What the table holds is the Young's modulus and longitudinal speed of sound of 10 crystals that contain oxygen, and every value comes from a MACE-MPA-0+D3(BJ) calculation run in MACE 0.3.16.

| crystal | Young's modulus (GPa) | longitudinal speed of sound (km/s) |
|---|---|---|
| MgAgPO4 (Cmcm) | 102.1 | 5.865 |
| Sr2ZrSnO6 (Amm2) | 166.1 | 6.337 |
| BaSrHf2O6 (Cmcm) | 231.5 | 5.977 |
| HfZn2SnO6 (R3) | 199.7 | 5.784 |
| LuAl2CNO (R-3m) | 298.7 | 7.372 |
| AlInO3 (R-3c) | 153.4 | 6.481 |
| CaAgPO4 (Cmcm) | 104.0 | 5.807 |
| KLaAu4O8 (I-4) | 94.0 | 3.895 |
| ZrHfN2O (Cm) | 211.0 | 5.969 |
| SrAgPO4 (Cmcm) | 61.2 | 4.872 |

There's a trend here: go to a higher Young's modulus and the longitudinal speed of sound tends to be higher too. One exception is ZrHfN2O against AlInO3: ZrHfN2O has the higher Young's modulus (211.0 GPa against 153.4 GPa), yet its longitudinal speed of sound is lower, 5.969 km/s against 6.481 km/s. A further pair goes against the trend. Comparing HfZn2SnO6 with MgAgPO4, the Young's modulus is 199.7 GPa against 102.1 GPa, so HfZn2SnO6 has the higher Young's modulus, while its longitudinal speed of sound comes out lower: 5.784 km/s against 5.865 km/s.